This file covers 11 crystals of space group C222_1. Their formation energy and density are results of calculations with PET-MAD-S 1.6 in UPET 0.3.1, not measured values.

| crystal | formation energy (eV/atom) | density (g/cm³) |
|---|---|---|
| Si2Ge3Pb | 0.13 | 5.5 |
| Si4GeSn | 0.08 | 3.7 |
| Si2Ge3Sn | 0.04 | 4.6 |
| In3SbP2 | -0.29 | 5.1 |
| AlGa2Sb2As | -0.32 | 5.0 |
| In3As2P | -0.38 | 5.3 |
| AlGaInAs3 | -0.46 | 4.9 |
| AlGa2AsN2 | -0.50 | 5.2 |
| MgZnHgTe3 | -0.62 | 5.7 |
| Al3AsP2 | -0.69 | 2.8 |
| GeSnF4 | -2.30 | 4.3 |

Within the table, the density is highest for MgZnHgTe3, at 5.7 g/cm³, and lowest for Al3AsP2, at 2.8 g/cm³. These data do not suggest a clear dependence of the formation energy on the density.